Minimum direct gap and estimated Vickers hardness across crystals that contain tin

Here you will find 16 crystals that contain tin, each with its minimum direct gap and estimated Vickers hardness as calculated in tblite at the GFN1-xTB level.

```
crystal           minimum direct gap (eV)  estimated Vickers hardness (GPa)
Si5SnN8 (F-43m)                       3.0                              19.9
Si5SnC6 (P31m)                        2.8                              17.8
Si4SnC5 (I-4)                         2.4                              18.2
SiGe7Sn2C10 (C2)                      2.4                              15.4
Si4SnC5 (I-4m2)                       2.1                              18.1
Si3SnC4 (P-43m)                       2.1                              17.5
Si5SnC6 (C2)                          2.0                              18.6
Si7SnC8 (F-43m)                       1.9                              19.1
Si3SnC4 (Pmm2)                        1.9                              17.8
Si5SnN8 (Pm)                          1.8                              11.1
Si9Sn (I-4)                           0.8                               6.6
Si5Ge6Sn (C2)                         0.5                               5.5
Si5Ge6Sn (Pm)                         0.4                               5.3
Si7Sn (Pm)                            0.3                               5.9
Si5Ge6Sn (Pmm2)                       0.3                               5.4
Si6Ge5Sn (Cm)                         0.2                               5.3
```

- Crystals with a higher estimated Vickers hardness mostly have a larger minimum direct gap as well.
- It does not hold for Si7SnC8 and SiGe7Sn2C10. Here the crystal with the higher estimated Vickers hardness, Si7SnC8 (19.1 GPa against 15.4 GPa), is also the one whose minimum direct gap is smaller (1.9 eV against 2.4 eV).
- Likewise, Si5SnC6 (C2) does not follow the pattern relative to Si5SnC6 (P31m). Its estimated Vickers hardness is higher (18.6 GPa, compared with 17.8 GPa for Si5SnC6 (P31m)), and yet its minimum direct gap of 2.0 eV is smaller than the value of 2.8 eV for Si5SnC6 (P31m).